I ran MACE-MPA-0 calculations in MACE for 11 crystals of space group P-3m1 that contain arsenic. The table gives their density, Poisson's ratio and Young's modulus.

```
crystal      density (g/cm³)  Poisson's ratio  Young's modulus (GPa)
Mg3AsP                   2.9            0.387                  39.61
GaIn2SbAs2               6.7            0.337                  55.42
BaSrCd4As4               5.9            0.283                  64.02
SrCd2As2                 5.8            0.276                  64.92
BaMg2As2                 4.1            0.243                  78.67
MgBe2As2                 3.9            0.296                  99.32
VMnAs2                   6.7            0.148                 117.19
Ta3Nb3As4C2             10.2            0.374                 132.43
VCrAs2                   6.6            0.202                 139.48
VMoAs2                   7.9            0.228                 274.55
VWAs2                   10.3            0.248                 298.67
```

For density, VWAs2 is at the top with 10.3 g/cm³. Mg3AsP is at the bottom with 2.9 g/cm³. Crystals with a higher Young's modulus mostly have a higher density as well. It is a tendency, not a strict rule. MgBe2As2 and GaIn2SbAs2 go against this. MgBe2As2 has the higher Young's modulus, 99.32 GPa against 55.42 GPa. Yet its density is lower, 3.9 g/cm³ against 6.7 g/cm³. BaMg2As2 and BaSrCd4As4 also go against the tendency. With 78.67 GPa against 64.02 GPa, BaMg2As2 has the higher Young's modulus. Its density of 4.1 g/cm³ is still lower than the 5.9 g/cm³ of BaSrCd4As4. In the series VCrAs2 6.6 g/cm³, VMoAs2 7.9 g/cm³, VWAs2 10.3 g/cm³, one element moves down its group. Each step raises the density.